Values of band gaps are given for 10 crystals of four elements. They were obtained from PBEsol calculations run in Elk. The geometries were taken from a prior relaxation with PBE. Mean atomic masses are derived from the formulas, not from the calculations.

```
crystal,structure,band gap (eV),mean atomic mass (u)
GaIn2Sb2As,P3m1,0.00,102.97
HfTiTaN3,P3m1,0.00,74.89
ZnPbSbP,Pmm2,0.00,106.33
Zr2HfTaGe4,Pmmm,0.00,104.05
Al2InP2N,P3m1,0.00,40.79
Sc2AlGaN4,P4/mmm,0.16,30.33
Zn2GaCuSe4,I-42m,0.33,72.49
Be2InN2Cl,P-6m2,0.75,32.72
Al2In2AsP3,Pmm2,1.15,56.43
Sr2CaMgF8,I4/mmm,6.04,32.63
```

Crystals with a larger band gap tend to have a lower mean atomic mass. The trend does not hold for Al2In2AsP3 relative to Sc2AlGaN4: band gap 1.15 eV against 0.16 eV, mean atomic mass 56.43 u against 30.33 u. The crystal with the larger band gap thus has the higher mean atomic mass. With PBEsol, calculated band gaps usually fall below the measured values.